The table covers 14 crystals that contain phosphorus. Its columns give the density, band gap, mean nearest-neighbour distance and formation energy. Every value comes from a calculation with r2SCAN in VASP.

| crystal | structure | density (g/cm³) | band gap (eV) | mean nearest-neighbour distance (Å) | formation energy (eV/atom) |
|---|---|---|---|---|---|
| Al2InPN2 | P3m1 | 4.14 | 0.00 | 2.048 | -0.60 |
| Al4In2BiAs4P | P3m1 | 4.76 | 0.00 | 2.500 | -0.41 |
| Ba6Na2PN | P-3m1 | 3.09 | 0.00 | 3.122 | -0.47 |
| CoP2 | Pa-3 | 5.07 | 0.00 | 2.205 | -0.28 |
| Al2PN | R3m | 2.74 | 0.00 | 2.025 | -0.83 |
| In4PN3 | Pm | 6.20 | 0.00 | 2.211 | -0.06 |
| Al3InPN3 | Pm | 4.07 | 0.22 | 1.968 | -0.93 |
| Al3GaP4 | Cm | 2.79 | 1.91 | 2.367 | -0.69 |
| Al2In2SbAs2P | Pm | 4.63 | 0.59 | 2.492 | -0.42 |
| Hg2GeSnAs2P2 | C2 | 6.58 | 0.00 | 2.455 | 0.00 |
| Ga3PN2 | Imm2 | 5.32 | 0.49 | 2.022 | -0.45 |
| B3AsP2 | Cm | 3.81 | 1.25 | 1.973 | -0.34 |
| Al5AsP4 | Cm | 2.65 | 1.82 | 2.376 | -0.72 |
| Sr2BiSb2P | Imma | 5.55 | 0.00 | 2.822 | -0.66 |

- Crystals with a higher formation energy mostly have a higher density as well.
- B3AsP2 and Sr2BiSb2P break the tendency. With -0.34 eV/atom, the formation energy of B3AsP2 is higher than the -0.66 eV/atom of Sr2BiSb2P. Its density, 3.81 g/cm³, is lower than the 5.55 g/cm³ of Sr2BiSb2P.
- Split the table in two. The 7 crystals that contain aluminium average -0.66 eV/atom in formation energy. The others average -0.32 eV/atom.
- For Hg2GeSnAs2P2, the formation energy is 0.00 eV/atom. No other crystal here reaches that. At the other end stands Al3InPN3, with -0.93 eV/atom.